Computed values of surface energy and mean nearest-neighbour distance for films with (111) faces

The table below lists the surface energy and mean nearest-neighbour distance of 9 films with (111) faces, as calculated with MACE-MPA-0 in MACE 0.3.16.

| crystal | crystal structure | film | surface energy (J/m²) | mean nearest-neighbour distance (Å) |
|---|---|---|---|---|
| Ni2Si(111) | antifluorite | 15.2 Å | 1.4 | 2.28 |
| Ni3Pd(111) | Cu3Au type | 6.3 Å | 1.8 | 2.51 |
| Fe3W(111) | Cu3Au type | 6.2 Å | 2.6 | 2.51 |
| RuGe2(111) | fluorite | 16.9 Å | 0.6 | 2.53 |
| K2PtCl6(111) | Fm-3m | 5.8 Å | 0.1 | 2.57 |
| Fe3Pt(111) | Cu3Au type | 8.6 Å | 1.8 | 2.60 |
| TiPd3(111) | Cu3Au type | 8.9 Å | 1.5 | 2.62 |
| Ru(111) | fcc | 17.6 Å | 2.3 | 2.65 |
| Zr3Al(111) | Cu3Au type | 10.1 Å | 1.6 | 2.98 |

At the upper end of the range of mean nearest-neighbour distances stands Zr3Al(111) with 2.98 Å, and at the lower end Ni2Si(111) with 2.28 Å. In these data the surface energy shows no consistent dependence on the mean nearest-neighbour distance. A similar mean nearest-neighbour distance does not imply a similar surface energy: Fe3W(111) and RuGe2(111) have mean nearest-neighbour distances of 2.51 Å and 2.53 Å but surface energies of 2.6 J/m² and 0.6 J/m².